Density of states near the Fermi level and work function of films with (110) faces

Recorded below are the density of states near the Fermi level and work function of 6 films with (110) faces. Every value was calculated with r2SCAN+rVV10 using the unnamed code. Before these calculations, all structures were relaxed with r2SCAN.

| crystal | crystal structure | film | DOS within 0.2 eV of the Fermi level (states/eV per atom) | work function (eV) |
|---|---|---|---|---|
| Ta8Co(110) | I4/mmm | 6.8 Å | 1.1 | 4.99 |
| Al5CoRu4(110) | P4/mmm | 8.3 Å | 0.9 | 4.86 |
| Al5Co4Ru(110) | P4/mmm | 8.1 Å | 0.7 | 4.93 |
| TiAlAg2(110) | P4/mmm | 8.4 Å | 0.6 | 4.33 |
| Al5Ni2PtRu2(110) | P4/mmm | 6.4 Å | 0.4 | 4.83 |
| Ba2FeBiO6(110) | Fm-3m | 11.7 Å | 0.0 | 4.79 |

Ta8Co(110) shows the highest density of states near the Fermi level in the table (1.1 states/eV per atom), Ba2FeBiO6(110) the lowest (0.0 states/eV per atom). The density of states near the Fermi level and the work function broadly go together: crystals whose density of states near the Fermi level is higher mostly have a larger work function. A departure from this is found for Al5CoRu4(110) and Al5Co4Ru(110). Although the density of states near the Fermi level of Al5CoRu4(110) is higher (0.9 states/eV per atom versus 0.7 states/eV per atom), its work function is smaller (4.86 eV versus 4.93 eV).